## Table: longitudinal speed of sound, formation energy, transverse speed of sound and shear modulus of crystals of space group Pm

Below are the longitudinal speed of sound, formation energy, transverse speed of sound and shear modulus of 9 crystals of space group Pm. None of these values is measured: each was calculated with SevenNet-0, using SevenNet.

| crystal | longitudinal speed of sound (km/s) | formation energy (eV/atom) | transverse speed of sound (km/s) | shear modulus (GPa) |
|---|---|---|---|---|
| GeSn2N4 | 5.1 | 0.17 | 2.6 | 37 |
| Co3Ni5Si3Ge5 | 5.2 | −0.38 | 2.2 | 37 |
| Ni2Pd2SiGe3 | 4.7 | −0.43 | 1.8 | 27 |
| Ni3IrSi3Ge | 5.1 | −0.50 | 2.1 | 36 |
| CoNi2PtSi4 | 5.4 | −0.56 | 2.5 | 47 |
| NiPtRu2Si4 | 5.2 | −0.63 | 2.5 | 53 |
| Mg3Zn4CdO8 | 6.1 | −1.86 | 2.9 | 39 |
| HfTiNb2O8 | 6.8 | −2.86 | 3.3 | 67 |
| La3Y3Nb2O14 | 5.8 | −3.33 | 3.4 | 65 |

The longitudinal speed of sound and the formation energy broadly move in opposite directions. A crystal with a higher longitudinal speed of sound will usually have a lower formation energy, though not always. Compare Co3Ni5Si3Ge5 with Ni3IrSi3Ge: Co3Ni5Si3Ge5 has the higher longitudinal speed of sound (5.2 km/s against 5.1 km/s) but the higher formation energy (−0.38 eV/atom against −0.50 eV/atom). Averaged over the 3 crystals that contain oxygen, the formation energy is −2.68 eV/atom. The remaining crystals average −0.39 eV/atom. GeSn2N4 has the highest formation energy in the table, at 0.17 eV/atom, whereas the lowest formation energy belongs to La3Y3Nb2O14, at −3.33 eV/atom. Calculations of this kind do not tell us whether all of these crystals can actually be made, and some of them exist only on paper.